The density of states near the Fermi level and work function of 9 films that contain niobium were computed with PBE in Quantum ESPRESSO 7.5. The table collects the results.

\begin{tabular}{lrrrr}
\hline
crystal & crystal structure & film & DOS within 0.2 eV of the Fermi level (states/eV per atom) & work function (eV) \\
\hline
Ti5Nb(010) & Cm & 8.5 Å & 1.442 & 3.4 \\
ZrNb2N3(10-10) & – & 8 Å, Zr at the surface & 0.419 & 3.6 \\
NbC(001) & rock salt & 11.2 Å & 0.370 & 3.7 \\
Nb3WC2(10-10) & – & 11 Å, W at the surface & 0.613 & 4.1 \\
Nb9W2(111) & – & 10 Å, W at the surface & 1.108 & 4.2 \\
Hf2NbC3(110) & – & 10 Å, Nb at the surface & 0.502 & 4.3 \\
NbSiAs(100) & P4/nmm & 10.5 Å & 0.425 & 4.4 \\
TaNbW2(010) & – & 9 Å, Nb at the surface & 0.793 & 4.6 \\
Ta3Nb(010) & Cmmm & 9.4 Å & 1.377 & 4.7 \\
\hline
\end{tabular}

The density of states near the Fermi level is highest for Ti5Nb(010) and lowest for NbC(001). The density of states near the Fermi level shows no clear trend with the work function. Crystals that contain carbon (3 of them) have a mean density of states near the Fermi level of 0.495 states/eV per atom, compared with 0.927 states/eV per atom for the others.